### Computed ionisation energy and electron affinity for a set of films with (11-20) faces

For 10 films with (11-20) faces, the ionisation energy and electron affinity were calculated with PBE+D3 in GPAW. The results follow. The crystal structures were relaxed beforehand with PBEsol.

\begin{tabular}{lrrrr}
\hline
crystal & crystal structure & film & ionisation energy (eV) & electron affinity (eV) \\
\hline
AlP(11-20) & wurtzite & 5.8 Å & 5.7 & 4.4 \\
SiC(11-20) & wurtzite & 4.6 Å, H-capped & 5.5 & 1.9 \\
AlGa2P3(11-20) & P3m1 & 5.8 Å & 5.4 & 5.0 \\
GaInP2(11-20) & R3m & 8.0 Å & 5.3 & 4.0 \\
MgGeN2(11-20) & P3m1 & 4.8 Å & 5.2 & 4.3 \\
Ga2CO(11-20) & P3m1 & 6.6 Å & 5.1 & 5.1 \\
In2AgAuO4(11-20) & P-6m2 & 4.9 Å & 4.6 & 4.5 \\
Mg2AsCl(11-20) & R3m & 10.9 Å & 4.5 & 3.8 \\
Cd2SnTeSe2(11-20) & P-3m1 & 8.3 Å & 4.4 & 4.4 \\
BiSb3(11-20) & R3m & 8.8 Å & 4.1 & 4.0 \\
\hline
\end{tabular}

The largest electron affinity in the table belongs to Ga2CO(11-20) (5.1 eV), the smallest to SiC(11-20) (1.9 eV). Sorting by ionisation energy gives no consistent order in electron affinity.